## Crystals of space group Cm that contain arsenic and their calculated band gap and volume per atom

Calculated values of the band gap and volume per atom for 9 crystals of space group Cm that contain arsenic are summarized below. The calculations used PBEsol as implemented in GPAW.

```
crystal       band gap (eV)  volume per atom (Å³)
Au4Pb2SbAsP2           0.00                23.837
Al2Ga3InAs6            0.47                23.767
Si2SnPbAs2P2           0.00                19.471
Al2InBi2As             0.00                30.266
Ga4As3P                0.66                22.391
Al5Sb4As               0.43                27.839
Al5InAs6               1.33                23.710
Ga5InAs6               0.17                23.808
Nb3AsP2                0.00                16.061
```

Sorting the crystals by band gap does not bring any clear order into their volumes per atom. Taking only the 4 crystals that contain aluminium, the mean band gap comes to 0.56 eV. Over all other entries it is 0.17 eV.